**Calculated change in volume per atom, substitution energy and distance to the site's neighbours of point defects in crystals that contain chromium**

The table below gives the change in volume per atom, substitution energy and distance to the site's neighbours for 11 point defects in crystals that contain chromium. All values were obtained from PET-OMat-S calculations carried out in UPET.

| crystal | crystal structure | defect | change in volume (%) | substitution energy (eV) | mean distance to neighbours (Å) |
|---|---|---|---|---|---|
| Cr2MoSi6 | C222 | V-doped, cell of 36 atoms | -0.7 | -0.3 | 2.53 |
| TiCrP | P-62m | Mn-doped, cell of 27 atoms | -0.4 | -0.3 | 2.63 |
| Cr3Ga | Pm-3n | Ge-doped, cell of 32 atoms | -0.3 | -0.6 | 2.56 |
| CrP | Pnma | Mn-doped, cell of 32 atoms | -0.2 | -0.1 | 2.34 |
| Cr | bcc | Fe-doped, cell of 32 atoms | -0.2 | 0.5 | 2.48 |
| Cr2S3 | R-3 | As-doped, cell of 30 atoms | -0.1 | 1.5 | 2.48 |
| TiCrN2 | P4/mmm | Ni-doped, cell of 32 atoms | 0.1 | 1.5 | 2.13 |
| MgCr5Se8 | F-43m | Cl-doped, cell of 28 atoms | 0.4 | -0.4 | 2.62 |
| CrIr3 | Cu3Au type | Ti-doped, cell of 32 atoms | 0.6 | -1.9 | 2.73 |
| NbCr2 | cubic Laves | Mo-doped, cell of 24 atoms | 1.5 | 0.3 | 2.53 |
| CrCuS2 | R3m | Te-doped, cell of 28 atoms | 3.0 | 1.4 | 2.55 |

For the majority of entries, a crystal whose substitution energy is higher than that of another has a smaller distance to the site's neighbours. This trend is not without exceptions. Te-doped CrCuS2 has a higher substitution energy than Mn-doped CrP (1.4 eV against -0.1 eV), yet its distance to the site's neighbours is larger (2.55 Å against 2.34 Å). Another deviation is found when Mn-doped TiCrP is compared with Ge-doped Cr3Ga. The higher substitution energy belongs to Mn-doped TiCrP (-0.3 eV, compared with -0.6 eV for Ge-doped Cr3Ga), but the distance to the site's neighbours of Mn-doped TiCrP, 2.63 Å, is larger than that of Ge-doped Cr3Ga, 2.56 Å.